Listed here are the maximum zone-centre phonon frequency without LO shift and minimum optical phonon frequency of 11 crystals that contain sulfur. Each value was computed with PET-OMAD-S in UPET 0.3.1.

\begin{tabular}{lrr}
\hline
crystal & max. phonon at Γ, no LO shift (cm⁻¹) & min. optical phonon at Γ (cm⁻¹) \\
\hline
Zn3HgTe2S2 (P3m1) & 303 & 19.7 \\
Cd7SeS6 (R3m) & 290 & 20.4 \\
MgCd5Se3S3 (P3m1) & 350 & 22.5 \\
Sn3Te2S (P-3m1) & 172 & 27.1 \\
ZnCd4Se3S2 (Imm2) & 301 & 32.3 \\
BiSb3Te4S2 (Cm) & 230 & 39.3 \\
TaInSe2S2 (P2\_1/c) & 341 & 41.3 \\
Ti3SiS8 (R-3m) & 400 & 72.8 \\
TaNbW2S8 (Pm) & 459 & 82.9 \\
NiS (R3m) & 385 & 160.2 \\
ZrSO (P4/nmm) & 567 & 163.2 \\
\hline
\end{tabular}

The minimum optical phonon frequency is highest for ZrSO (163.2 cm⁻¹) and lowest for Zn3HgTe2S2 (19.7 cm⁻¹). Crystals with a higher maximum zone-centre phonon frequency without LO shift mostly have a higher minimum optical phonon frequency too.

Zn3HgTe2S2 and Sn3Te2S go against this. The maximum zone-centre phonon frequency without LO shift of Zn3HgTe2S2 is higher, 303 cm⁻¹ against 172 cm⁻¹. Yet its minimum optical phonon frequency is lower, 19.7 cm⁻¹ against 27.1 cm⁻¹. The table can be split by whether the crystals contain selenium. The 4 that do have a mean minimum optical phonon frequency of 29.1 cm⁻¹. The others have a mean of 80.7 cm⁻¹. These calculations do not tell whether each crystal can be made. Some of them exist only on paper.